For 7 crystals of four elements, the band gaps were calculated with rMGGAC, using VASP. The results are given in the table below. The calculations were performed on crystal structures previously relaxed with HSE06+D3. The mean atomic mass in the table is not a result of the calculations. It follows directly from the formula.

| crystal | structure | band gap (eV) | mean atomic mass (u) |
|---|---|---|---|
| TeH4CN2 | Pnma | 3.3 | 21 |
| H4SeCN2 | Pmc2_1 | 3.7 | 15 |
| H4SeCN2 | P-42_1m | 4.1 | 15 |
| H4CSN2 | Pmc2_1 | 4.2 | 10 |
| H4CSN2 | P-42_1m | 4.4 | 10 |
| H4CN2O | P-42_1m | 6.2 | 8 |
| H4CN2O | Pnma | 6.3 | 8 |

The band gap ranges from 3.3 eV for TeH4CN2 to 6.3 eV for H4CN2O (Pnma). The band gap and the mean atomic mass mostly move in opposite directions. A crystal with a larger band gap usually has a lower mean atomic mass. Calculations of this kind do not show whether all of these crystals can be made, and some of them exist only on paper.